Calculations with WC in FLEUR gave densities of states near the Fermi level for 13 crystals of space group C2/m. The results are listed below. These calculations start from structures relaxed with another method, PBE. Unlike the other values, the mean atomic mass is fixed by the formula.

| crystal | DOS within 0.2 eV of the Fermi level (states/eV per atom) | mean atomic mass (u) |
|---|---|---|
| W7Mo | 0.49 | 172.9 |
| Pt2IrTe6 | 0.23 | 149.8 |
| Pt2RhTe6 | 0.25 | 139.9 |
| RhRu | 1.17 | 102.0 |
| TaGa6W | 0.45 | 97.9 |
| HfGa6W | 0.37 | 97.6 |
| TiGa6W | 0.29 | 81.3 |
| LaTaFe4Si4 | 0.83 | 65.6 |
| NiCu6 | 0.43 | 62.9 |
| BaSc2ZrS4 | 0.40 | 55.8 |
| Zr5C2N3 | 0.26 | 52.2 |
| Al4Ni3 | 0.51 | 40.6 |
| TiAl4 | 0.50 | 31.2 |

The density of states near the Fermi level is highest for RhRu (1.17 states/eV per atom) and lowest for Pt2IrTe6 (0.23 states/eV per atom). The density of states near the Fermi level varies without clear relation to the mean atomic mass.